Crystals that contain hafnium: calculated minimum optical phonon frequency, shear modulus and maximum zone-centre phonon frequency without LO shift

The following data cover 14 crystals that contain hafnium. For each crystal they give the minimum optical phonon frequency, shear modulus and maximum zone-centre phonon frequency without LO shift, calculated with PET-OMAD-S in UPET 0.3.1.

```
crystal,min. optical phonon at Γ (cm⁻¹),shear modulus (GPa),"max. phonon at Γ, no LO shift (cm⁻¹)"
Hf3C2N (Immm),137.90,172.3,641.21
HfTi7N8 (P2/m),131.70,159.7,630.90
Zr3Hf3Al6C10 (P-3m1),49.75,147.6,802.44
ZrHf3Ta2N6 (C2),116.45,146.1,650.16
Hf6C5 (C2/m),134.30,142.0,661.88
HfMo2N3 (P-3m1),119.18,115.2,605.15
Hf6CN3 (Pm),87.96,109.6,615.07
ZrHf2MoSi8 (C222),122.36,101.5,385.29
HfMoAs2 (Imm2),115.66,85.7,269.60
HfTaN (P4/nmm),65.77,71.4,494.07
HfGe5N8 (Pm),67.83,52.2,940.16
HfInPd2 (Heusler),91.39,40.2,154.63
HfCdAu2Sn2 (R3m),37.35,23.7,154.27
HfHg2Se4 (I-4),28.88,11.0,228.41
```

Across the table, the maximum zone-centre phonon frequency without LO shift is highest for HfGe5N8 and lowest for HfCdAu2Sn2. The two values are 940.16 cm⁻¹ and 154.27 cm⁻¹. In most cases, a higher maximum zone-centre phonon frequency without LO shift goes with a higher shear modulus. One exception concerns HfGe5N8 and HfTi7N8. Of the two, HfGe5N8 has the higher maximum zone-centre phonon frequency without LO shift, at 940.16 cm⁻¹ compared with 630.90 cm⁻¹. Its shear modulus of 52.2 GPa is nevertheless lower than the 159.7 GPa found for HfTi7N8. A mean maximum zone-centre phonon frequency without LO shift of 653.82 cm⁻¹ is found for the 7 crystals that contain nitrogen. The other crystals give a mean of 379.50 cm⁻¹.